For 14 crystals that contain lithium, we calculated the band gaps with G0W0@PBE, using VASP, and the results are collected in the table below. Before these calculations, the structures had been relaxed with PBEsol. The mean atomic mass in the table is not a calculated result, but follows directly from the chemical formula.

```
crystal       structure  mean atomic mass (u)  band gap (eV)
LiCSN            P6_3mc                  16.3            7.1
LiGaSeS              Cm                  46.9            1.4
KLiSe2         P6_3/mmc                  51.0            1.5
LiCdP      half-Heusler                  50.1            1.2
KLiH2O2           P-4m2                  13.3            6.0
NaLi2CuO2          I4mm                  22.1            4.2
LiNbS2         P6_3/mmc                  41.0            1.1
LiAlS2              R3m                  24.5            3.3
LiGeBO4             I-4                  22.1            7.5
LiBiO3              R3c                  52.8            1.6
Li2S       antifluorite                  15.3            5.0
Li2ZrMoO6            R3                  29.7            4.9
LiGaS2              R3m                  35.2            2.1
CaLiSb           P4/nmm                  56.3            1.7
```

Crystals with a higher mean atomic mass tend to have a smaller band gap. The trend does not hold for CaLiSb and LiNbS2. Although the mean atomic mass of CaLiSb, 56.3 u, is higher than that of LiNbS2, 41.0 u, its band gap is larger, at 1.7 eV against 1.1 eV. The band gap ranges from 1.1 eV for LiNbS2 up to 7.5 eV for LiGeBO4.